The table below collects the lattice parameter a and band gap of 7 crystals with the zinc-blende structure, all of which were calculated at the PBEsol level with Quantum ESPRESSO 7.5.

```
crystal  a (Å)  band gap (eV)
VN       4.382            0.0
RuGe     5.420            0.3
PtGe     5.542            0.0
LiBr     5.806            4.9
NaBr     6.544            4.1
KBr      7.284            4.4
RbBr     7.643            4.2
```

In most of these crystals a larger lattice parameter a is matched by a larger band gap, although this holds as a tendency rather than a rule. A counterexample is provided by RbBr, whose lattice parameter a is larger than that of LiBr (7.643 Å against 5.806 Å) while its band gap is smaller (4.2 eV against 4.9 eV). Replacing one element by the next heavier member of its group, as in LiBr 4.9 eV, NaBr 4.1 eV, KBr 4.4 eV, RbBr 4.2 eV, does not shift the band gap consistently in one direction. Those 4 crystals in the table that contain bromine show a mean band gap of 4.4 eV, the rest one of 0.1 eV. It is well known that PBEsol tends to give band gaps smaller than those measured.